The table lists the mean nearest-neighbour distance and lattice parameter c of 11 crystals of the CdI2 type, calculated with PET-OMat-S in UPET.

| crystal | mean nearest-neighbour distance (Å) | c (Å) |
|---|---|---|
| Ta2Ag | 2.659 | 2.66 |
| TiW2 | 2.729 | 2.80 |
| V2C | 2.026 | 4.53 |
| Ti2O | 2.144 | 4.79 |
| NaGe2 | 2.735 | 5.09 |
| PdTe2 | 2.731 | 5.18 |
| IrTe2 | 2.675 | 5.47 |
| CoGe2 | 2.415 | 5.53 |
| Al2Pt | 2.615 | 6.21 |
| Cu2Au | 2.582 | 6.34 |
| MgAl2 | 2.885 | 7.12 |

The lattice parameter c and the mean nearest-neighbour distance show no clear relation in this table. Of the crystals listed, MgAl2 has the largest mean nearest-neighbour distance (2.885 Å) and V2C the smallest mean nearest-neighbour distance (2.026 Å).